# Status of the mean nearest-neighbour distance, lattice parameter b, formation energy and density calculations for crystals of space group Pm that contain phosphorus

So far I have finished 12 crystals of space group Pm that contain phosphorus. The table shows their mean nearest-neighbour distance, lattice parameter b, formation energy and density, all calculated with PBE+D3 in CP2K 2026.2. Whether all of these crystals can actually be made is not shown by calculations like these, and some of them exist only on paper.

```
crystal	mean nearest-neighbour distance (Å)	b (Å)	formation energy (eV/atom)	density (g/cm³)
InB3Sb2P2	2.072	3.33	0.1512	5.3
Al3GaAs2P2	2.398	3.96	-0.5271	3.4
Ga2In2AsP3	2.438	4.06	-0.3257	4.7
Al3GaSbAs2P	2.460	4.08	-0.3931	3.9
AlGaSbP	2.455	4.13	-0.2786	4.2
Ga2In2As3P	2.482	4.14	-0.3004	5.1
Al3InSb2P2	2.494	4.15	-0.2792	4.0
Al4Sb2AsP	2.485	4.17	-0.3428	3.7
Al2Ga2Sb2AsP	2.483	4.17	-0.2688	4.4
AlIn7AsP7	2.520	4.17	-0.3026	4.5
Al2Ga2Sb3P	2.536	4.25	-0.1958	4.5
In4Sb2AsP	2.675	4.47	-0.1713	5.3
```

Broadly, a crystal with a higher formation energy also has a higher density in these results. The trend fails for AlGaSbP and Ga2In2AsP3. AlGaSbP leads in formation energy, −0.2786 eV/atom to −0.3257 eV/atom, and yet its density of 4.2 g/cm³ is lower than the 4.7 g/cm³ of Ga2In2AsP3. For the 8 entries that contain arsenic, I get a mean formation energy of −0.3290 eV/atom. The other crystals give a mean of −0.1506 eV/atom.